### Shear modulus and elastic constant C13 for a set of crystals that contain silicon

Calculated shear modulus and elastic constant C13 are given for 13 crystals that contain silicon, using PET-MAD-S 1.6 as implemented in UPET.

```
crystal	structure	shear modulus (GPa)	C13 (GPa)
CdSiBi2	P3m1	7.80	26
Si3SnSe8	P-4	12.93	26
SiGe3Pb2	P3m1	24.07	33
Si4GeSn5	R3m	26.41	35
SiPb2C	R3m	26.71	36
SrCuAgSi	R3m	29.78	31
SiSn	R-3m	31.84	28
Si5Sn	I-4m2	45.49	55
Be2SiSnAs4	I-4	48.97	47
Zr2TiSi2	P4/mbm	88.10	76
Ti2MoSiC2	P6_3mc	111.69	141
TiSi4C5	R3m	135.85	63
NbWSi2Ge2	P4mm	147.19	78
```

With 147.19 GPa, the shear modulus of NbWSi2Ge2 is the highest in the set. At the other end, CdSiBi2 has 7.80 GPa. The data show a tendency for elastic constant C13 to be higher where shear modulus is higher. This does not hold for SiSn and Si4GeSn5: SiSn has the higher shear modulus (31.84 GPa against 26.41 GPa), but its elastic constant C13 is lower (28 GPa against 35 GPa). On average, shear modulus is 111.88 GPa for the 3 crystals that contain titanium and 40.12 GPa for the rest.